# Crystals with the zinc-blende structure compared by band gap and mean nearest-neighbour distance

For 13 crystals with the zinc-blende structure, the table gives band gap and mean nearest-neighbour distance. Everything in it was computed with rVV10 in Quantum ESPRESSO. The mean atomic mass is taken from the formula, not from any of the calculations.

```
crystal	mean atomic mass (u)	band gap (eV)	mean nearest-neighbour distance (Å)
PbSe	143	0.408	2.98
GeTe	100	0.000	2.93
CdSe	96	0.214	2.69
InAs	95	0.000	2.68
InP	73	0.294	2.58
CdS	72	0.804	2.57
TaGe	127	0.000	2.54
MgS	28	3.246	2.46
SiGe	50	0.646	2.43
BeSe	44	2.668	2.25
InN	64	0.000	2.20
BP	21	1.395	1.98
SiC	20	1.583	1.91
```

At the top end for mean nearest-neighbour distance is PbSe with 2.98 Å. At the bottom is SiC with 1.91 Å. Crystals with a higher mean atomic mass mostly have a larger mean nearest-neighbour distance as well, though not in every case. It doesn't hold for TaGe and InAs. With 127 u against 95 u, TaGe has the higher mean atomic mass of the two, yet its mean nearest-neighbour distance (2.54 Å) is smaller than that of InAs (2.68 Å). A further case is InN versus MgS: with 64 u against 28 u, InN has a higher mean atomic mass, but with 2.20 Å against 2.46 Å, its mean nearest-neighbour distance is smaller. The series InN 2.20 Å, InP 2.58 Å, InAs 2.68 Å swaps one element for the next one down its group, and each swap raises the mean nearest-neighbour distance.